## Overview of degree of spin polarisation near the Fermi level and net spin moment per atom for crystals that contain iron

This page gives calculated degree of spin polarisation near the Fermi level and net spin moment per atom for 10 crystals that contain iron. The calculations were done in the unnamed plane-wave code at the r2SCAN+rVV10 level. All geometries were relaxed with PBEsol beforehand.

```
crystal             degree of spin polarisation (%)  net moment per atom (μB)
GdFe5 (P6/mmm)                                   47                      3.08
MnFe4Pt5 (P2/m)                                  47                      1.83
MnFe4Pd5 (P2/m)                                  55                      1.81
GaFe3 (Cu3Au type)                               51                      1.80
MnFe4Ni5 (P2/m)                                  49                      1.79
FeNi2 (I4/mmm)                                   52                      1.38
CaFeSO (P6_3mc)                                 100                      1.00
BaHfFe2O6 (P4/mmm)                               54                      0.66
KLaTaFeO6 (P4mm)                                 39                      0.47
FeMoSi2 (P2_1)                                   35                      0.45
```

GdFe5 comes out with the largest net spin moment per atom, at 3.08 μB, while FeMoSi2 has the smallest net spin moment per atom, at 0.45 μB. Sorting by net spin moment per atom does not bring the degree of spin polarisation near the Fermi level into any recognisable order. Averaged over the 3 crystals that contain oxygen, the net spin moment per atom is 0.71 μB. For the rest it is 1.73 μB. Replacing one element by the next one down its group raises the net spin moment per atom each time (MnFe4Ni5 1.79 μB, MnFe4Pd5 1.81 μB, MnFe4Pt5 1.83 μB).

A word of caution: some of these crystals exist only on paper, and calculations of this kind can't tell us which ones can be made.